What follows is a table of 12 crystals of two elements. The formation energy and mean nearest-neighbour distance in it were calculated at the PET-OMAD-S level with UPET 0.3.1.

```
crystal	structure	formation energy (eV/atom)	mean nearest-neighbour distance (Å)
AlRh	CsCl type	-1.0967	2.572
PbS	zinc blende	-0.3144	2.827
CsSn	Cmcm	-0.2531	3.366
ZnAu3	Cu3Au type	-0.1479	2.836
AlH3	Fd-3m	-0.0153	1.721
Nb2W3	Fmmm	-0.0099	2.734
Sr3Ca	P6_3/mmc	0.0135	4.071
Cu2Rh	P-3m1	0.0406	2.535
HfTi	R-3m	0.1016	2.987
W2Si3	Fmmm	0.1967	2.546
SrHf5	P2/m	0.3144	3.065
SiPb	NiAs type	0.5396	2.920
```

For these crystals, knowing the mean nearest-neighbour distance doesn't tell you much about the formation energy. AlRh and W2Si3 have nearly the same mean nearest-neighbour distance (2.572 Å and 2.546 Å), but their formation energy differs clearly: -1.0967 eV/atom against 0.1967 eV/atom.